This table collects calculated effective electron mass and minimum direct gap for 14 crystals that contain lithium. All values come from LAK calculations carried out in VASP. Structural relaxation had been carried out earlier with PBEsol.

| crystal | electron mass (mₑ) | minimum direct gap (eV) |
|---|---|---|
| Li7AgO4 (Cm) | 0.758 | 2.9 |
| SrLi4CS (P-6m2) | 0.339 | 1.6 |
| LiLu4GaS8 (F-43m) | 0.336 | 1.3 |
| Li3ICl2 (I4/mmm) | 0.501 | 5.8 |
| CaLi2PbO4 (I-42m) | 0.591 | 2.2 |
| LiBiO3 (R3c) | 0.483 | 1.3 |
| LiAgSe3C (Cc) | 1.821 | 1.5 |
| SrLi4Se2I2 (P4/mmm) | 0.552 | 2.5 |
| NaLiAsPN4 (I-4) | 0.539 | 5.3 |
| NaLi7O4 (Cm) | 0.725 | 5.3 |
| LiAg2PS4 (I-42m) | 1.178 | 2.3 |
| Li4NF (I4_1/a) | 0.521 | 2.9 |
| Li6HS2Br (C2) | 0.531 | 4.5 |
| LiNbS3 (C2/m) | 0.563 | 1.0 |

The minimum direct gap ranges from 1.0 eV for LiNbS3 to 5.8 eV for Li3ICl2. No consistent connection between the effective electron mass and the minimum direct gap can be seen among these crystals.